Calculated electron affinity, minimum direct gap and ionisation energy of films that contain silicon

For 8 films that contain silicon, the electron affinity, minimum direct gap and ionisation energy were calculated with PBEsol, using GPAW. The results are given in the table below. The structures used here come from an earlier relaxation with PBE.

| crystal | crystal structure | film | electron affinity (eV) | minimum direct gap (eV) | ionisation energy (eV) |
|---|---|---|---|---|---|
| SiO2(0001) | P3_221 | 5.5 Å | 4.9 | 3.5 | 8.3 |
| HfSiSe(100) | P4/nmm | 7.1 Å | 4.8 | 0.3 | 5.0 |
| Si5Sn(11-20) | P3m1 | 6.0 Å, H-capped | 3.4 | 1.4 | 4.8 |
| Si3Ge(11-20) | P3m1 | 15.6 Å, H-capped | 3.4 | 1.3 | 4.3 |
| Si3Sn(11-20) | R3m | 6.1 Å, H-capped | 3.3 | 1.5 | 4.7 |
| SiSn(110) | zinc blende | 4.3 Å, H-capped | 3.1 | 1.9 | 5.0 |
| SiC(11-20) | wurtzite | 6.2 Å, H-capped | 2.0 | 3.3 | 5.3 |
| MgSiO3(0001) | R-3 | 13.7 Å | 1.0 | 4.3 | 5.2 |

Of the crystals in the table, SiO2(0001) has the highest ionisation energy, at 8.3 eV, and Si3Ge(11-20) has the lowest, at 4.3 eV. In most cases, a larger minimum direct gap goes together with a higher ionisation energy. One exception: Si3Sn(11-20) has a larger minimum direct gap than HfSiSe(100) (1.5 eV against 0.3 eV), while the ionisation energy of Si3Sn(11-20) is lower (4.7 eV against 5.0 eV).